The following table contains calculated band gap and lattice parameter b for 10 crystals of space group Pmm2 that contain hydrogen. The calculations used PBE as implemented in GPAW.

```
crystal	band gap (eV)	b (Å)
TiHClO	0.000	3.084
ZrTiH2	0.000	3.108
ZrHfH2	0.000	3.219
ZrHClO	0.000	3.309
HfHClO	0.000	3.405
GeHClO	1.606	3.590
BaTiH2S2	0.676	3.680
SnHClO	1.179	3.844
BaTiH2Se2	0.663	3.881
BaTiTe2H2	0.284	4.192
```

The lattice parameter b and the band gap tend to increase together across the table. Contrary to this tendency, the band gap of BaTiTe2H2 (0.284 eV) is smaller than that of GeHClO (1.606 eV), even though the lattice parameter b of BaTiTe2H2 (4.192 Å) is larger than that of GeHClO (3.590 Å). The 3 crystals that contain zirconium have a mean band gap of 0.000 eV, the others a mean of 0.630 eV.

As a rule, band gaps obtained with PBE fall below the measured ones.